### Crystals that contain selenium: calculated Young's modulus, longitudinal speed of sound and Debye temperature

The Young's modulus, longitudinal speed of sound and Debye temperature of 11 crystals that contain selenium are listed in the table below. All values were calculated at the Stillinger-Weber level with LAMMPS.

```
crystal	structure	Young's modulus (GPa)	longitudinal speed of sound (km/s)	elastic Debye temperature (K)
Zn2Cd2Se3S	Fmm2	83.90	4.5	283.6
Cd2Hg2TeSeS2	Amm2	64.33	3.6	210.7
Hg4TeSe2S	Amm2	48.50	3.1	162.9
Zn2TeSe	Pm	83.14	4.6	271.8
Hg4SeS3	Pmm2	60.88	3.5	192.3
ZnCdSe2	Pmc2_1	76.29	4.2	262.1
ZnCd4Te4Se	R3m	56.38	3.6	203.2
Zn3CdTe2SeS	Pmm2	78.84	4.5	265.9
Zn4CdTe4Se	R3m	57.75	3.8	215.1
ZnCd4HgTe3Se3	Cm	61.15	3.6	209.0
Cd4HgTe3Se2	Imm2	56.61	3.5	196.1
```

- Crystals with a higher Young's modulus tend to have a higher Debye temperature as well.
- A deviation is observed for Hg4SeS3 compared with ZnCd4Te4Se. Its Young's modulus is higher (60.88 GPa against 56.38 GPa), but its Debye temperature (192.3 K) is lower than that of ZnCd4Te4Se (203.2 K).
- The trend is not followed by ZnCd4HgTe3Se3 and Zn4CdTe4Se either. With 61.15 GPa, ZnCd4HgTe3Se3 has the higher Young's modulus of the two (compared with 57.75 GPa for Zn4CdTe4Se), but its Debye temperature of 209.0 K is lower than that of Zn4CdTe4Se, 215.1 K.
- Among the crystals considered, Zn2Cd2Se3S has the highest Young's modulus, at 83.90 GPa, while the lowest Young's modulus, 48.50 GPa, is obtained for Hg4TeSe2S.